**Calculated electron affinity, band gap and ionisation energy of films that contain zinc**

Here we have calculated the electron affinity, band gap and ionisation energy for 11 films that contain zinc, using r2SCAN as the method and the unnamed code as the program, and collected the results in a table. Before these calculations, the crystal structures had already been relaxed with a different method, PBE.

```
crystal            crystal structure                     film  electron affinity (eV)  band gap (eV)  ionisation energy (eV)
ZnSnO3(001)                     C2/m                   15.3 Å                    5.97           2.06                   8.028
Zn3CdS4(11-20)                  P3m1                    9.8 Å                    3.77           2.62                   6.393
MgZn3Se2S2(11-20)               P3m1                   10.0 Å                    3.46           2.69                   6.155
ZnCd3Se2S2(010)                   Cm                   10.4 Å                    4.19           1.87                   6.065
MgZnCdO3(11-20)                 P3m1                    7.8 Å                    4.63           1.36                   5.986
MgZn3Cd2O6(100)                   C2                   15.2 Å                    4.73           1.17                   5.902
Mg2ZnCdO4(010)                    Cm                    8.4 Å                    3.81           2.05                   5.860
Zn4Te2SeS(010)                    Cm                   10.4 Å                    3.52           2.23                   5.746
MgZnSe2(110)                  P4/mmm                   10.9 Å                    5.13           0.21                   5.338
MgZn3O4(11-20)                  R-3m                    6.1 Å                    4.33           0.93                   5.259
Zn4CdO5(10-10)                     –  14 Å, Cd at the surface                    4.31           0.79                   5.100
```

In most cases, the crystal with the larger electron affinity of a pair is also the one whose band gap is smaller, so one property tends to fall as the other rises. The comparison of ZnSnO3(001) with Zn4CdO5(10-10) goes against the trend. Although ZnSnO3(001) has the larger electron affinity of the two, 5.97 eV rather than 4.31 eV, its band gap is larger: 2.06 eV against 0.79 eV. Reading down the column, we find that the electron affinity is largest for ZnSnO3(001), at 5.97 eV, and smallest for MgZn3Se2S2(11-20), at 3.46 eV. It can also help to split the table into groups. The 4 crystals that contain sulfur have a mean electron affinity of 3.74 eV, while the rest have a mean of 4.70 eV.